Table of mean nearest-neighbour distance, formation energy and Fermi velocity for crystals that contain mercury

The mean nearest-neighbour distance, formation energy and Fermi velocity given here for 15 crystals that contain mercury were calculated, with PBEsol as the method and VASP 6.6.1 as the code.

| crystal | structure | mean nearest-neighbour distance (Å) | formation energy (eV/atom) | mean Fermi velocity (×10⁵ m/s) |
|---|---|---|---|---|
| ZnHgSO | P3m1 | 2.188 | −0.4811 | 1.95 |
| HgSiSb2 | P4/mmm | 3.033 | 0.2430 | 9.44 |
| CdHgSeO | P3m1 | 2.341 | −0.4194 | 2.40 |
| TiHgPd2 | Heusler | 2.751 | −0.4125 | 3.54 |
| Na3Hg | I4/mmm | 3.288 | −0.1341 | 7.99 |
| ZnHgP | half-Heusler | 2.690 | 0.2672 | 7.04 |
| Ba2Hg | I4/mmm | 3.500 | −0.4217 | 4.30 |
| CdHg | WC type | 2.994 | 0.0004 | 12.19 |
| MnHgSeS | R3m | 2.566 | −0.3808 | 3.05 |
| AlHg3 | I4/mmm | 2.982 | 0.0956 | 12.47 |
| Hg2SeS | R-3m | 2.769 | −0.0747 | 6.10 |
| GaHg3 | I4/mmm | 3.014 | 0.0372 | 11.83 |
| Ca2HgSb | Heusler | 3.271 | −0.7798 | 5.68 |
| NiHg3 | Cu3Au type | 2.949 | 0.2390 | 6.97 |
| NaHgBr2 | R-3m | 2.994 | −0.8652 | 2.00 |

- The highest Fermi velocity belongs to AlHg3, at 12.47 ×10⁵ m/s. The lowest belongs to ZnHgSO, at 1.95 ×10⁵ m/s.
- In most cases, the crystal with the higher Fermi velocity also has the higher formation energy.
- An example that does not fit is CdHg, whose Fermi velocity (12.19 ×10⁵ m/s) is higher than that of ZnHgP (7.04 ×10⁵ m/s), although its formation energy (0.0004 eV/atom) is lower than that of ZnHgP (0.2672 eV/atom).
- Averaged over the 3 crystals that contain sulfur, the Fermi velocity is 3.70 ×10⁵ m/s. For the rest it is 7.15 ×10⁵ m/s.